Results for cadmium-doped crystals: distance to the site's neighbours, change in volume per atom, density of states near the Fermi level and substitution energy

For 10 cadmium-doped crystals, the distance to the site's neighbours, change in volume per atom, density of states near the Fermi level and substitution energy were calculated with the unnamed plane-wave code at the PBEsol level. The results are given in the table.

| crystal | crystal structure | defect | mean distance to neighbours (Å) | change in volume (%) | DOS within 0.4 eV of the Fermi level (states/eV per atom) | substitution energy (eV) |
|---|---|---|---|---|---|---|
| InPd3 | I4/mmm | Cd-doped, cell of 32 atoms | 2.812 | -0.13 | 0.629 | 0.78 |
| LiMg7 | P-6m2 | Cd-doped, +0.5% biaxial strain in the (0001) plane, cell of 24 atoms | 3.135 | -0.54 | 0.376 | -0.24 |
| MoP2 | Cmc2_1 | Cd-doped, cell of 36 atoms | 2.639 | 2.10 | 0.241 | 4.41 |
| In | I4/mmm | Cd-doped, cell of 27 atoms | 3.283 | -0.47 | 0.434 | 0.14 |
| Mg3Sc | Cu3Au type | Cd-doped, cell of 32 atoms | 3.139 | -0.61 | 0.863 | -0.42 |
| Ca3InO | Pm-3m | Cd-doped, cell of 35 atoms | 2.808 | -0.52 | 0.465 | 1.06 |
| Ga3In5Ir4 | P-43m | Cd-doped, cell of 24 atoms | 2.757 | 1.16 | 0.427 | 0.60 |
| Al3Cu | P4/mmm | Cd-doped, cell of 32 atoms | 2.907 | 1.32 | 0.350 | 0.64 |
| TaC | rock salt | Cd-doped, cell of 54 atoms | 2.313 | 0.69 | 0.286 | 5.36 |
| PdPtSi2 | P2_1/m | Cd-doped, −3% biaxial strain in the (010) plane, cell of 32 atoms | 2.697 | 1.40 | 0.260 | 2.99 |

A larger change in volume per atom is, in most cases, accompanied by a lower density of states near the Fermi level. A departure from this tendency is seen for Cd-doped InPd3 and Cd-doped LiMg7. Although the change in volume per atom of Cd-doped InPd3 (-0.13 %) is larger than that of Cd-doped LiMg7 (-0.54 %), its density of states near the Fermi level is higher, at 0.629 states/eV per atom against 0.376 states/eV per atom. Of all entries, Cd-doped MoP2 has the largest change in volume per atom and Cd-doped Mg3Sc the smallest, with 2.10 % and -0.61 % respectively.

All defects are neutral. Their energies are given for atoms exchanged with the pure elements.